Calculations with HSE06 in the unnamed plane-wave code yield the band gaps of 9 crystals that contain tin, which the table collects. The geometries come from an earlier relaxation with r2SCAN. Mean atomic masses are given by the formula of each crystal and are not calculated results.

| crystal | band gap (eV) | mean atomic mass (u) |
|---|---|---|
| AuPd2SnSb (P3m1) | 0.00 | 130.06 |
| AgAu2Sn (P4/mmm) | 0.00 | 155.13 |
| Ni2AuPdSn2 (P4/nmm) | 0.00 | 109.70 |
| Ag3Sn (I4/mmm) | 0.00 | 110.58 |
| ScAuSn (half-Heusler) | 0.32 | 120.21 |
| Si7Ge2Sn (Cm) | 0.80 | 46.06 |
| SrTi2SnO6 (Amm2) | 2.79 | 39.81 |
| Ge3SnO8 (Immm) | 3.28 | 38.72 |
| SrCaSn2O6 (Fm-3m) | 3.34 | 46.11 |

In most cases, where the band gap is larger, the mean atomic mass is lower. Compare ScAuSn and Ni2AuPdSn2: the first has the larger band gap, 0.32 eV against 0.00 eV, but its mean atomic mass is higher, 120.21 u against 109.70 u.

Likewise, SrCaSn2O6 has the larger band gap when compared with SrTi2SnO6 (3.34 eV against 2.79 eV), but the mean atomic mass of SrCaSn2O6, 46.11 u, is higher than that of SrTi2SnO6, 39.81 u. Taking the 3 crystals that contain oxygen as a group, their mean band gap is 3.14 eV, against 0.19 eV for all others.